Calculated values of effective hole mass and band gap are given for 10 crystals that contain hafnium. All calculations were carried out in VASP at the PBEsol level.

```
crystal	hole mass (mₑ)	band gap (eV)
BaHfSi3O9 (P-6c2)	2.901	4.8
HfSi3PbO9 (P-6c2)	1.111	3.7
Zr2HfO6 (P-3m1)	0.704	3.4
Hf3TiO8 (Pmm2)	1.563	2.7
HfTi2Pb3O9 (Cmm2)	0.500	2.1
Zr2HfSiO8 (Pmm2)	1.330	1.8
HfSn3O6 (P4/mmm)	0.399	1.8
ZrHf3Se8 (I-42m)	0.264	0.6
HfCu2Se3 (C2/m)	0.372	0.4
Ca3Zr2HfN6 (C2/m)	0.390	0.4
```

In general, the band gap is larger where the effective hole mass is larger. A counterexample is Hf3TiO8, whose effective hole mass (1.563 mₑ) is larger than that of HfSi3PbO9 (1.111 mₑ) but whose band gap (2.7 eV) is smaller than the value for HfSi3PbO9 (3.7 eV). Zr2HfSiO8 and Zr2HfO6 likewise depart from the tendency. The effective hole mass of Zr2HfSiO8 is larger (1.330 mₑ versus 0.704 mₑ), but its band gap of 1.8 eV is smaller than the 3.4 eV obtained for Zr2HfO6. The smallest effective hole mass was calculated for ZrHf3Se8, 0.264 mₑ, whereas BaHfSi3O9 reaches the largest effective hole mass in the set, 2.901 mₑ. A mean effective hole mass of 1.781 mₑ is obtained for the 3 crystals that contain silicon, compared with 0.599 mₑ for the others.

Band gaps calculated with PBEsol are usually smaller than measured ones. Whether each of these crystals can be synthesised is not established by such calculations. Some are known only as hypothetical structures.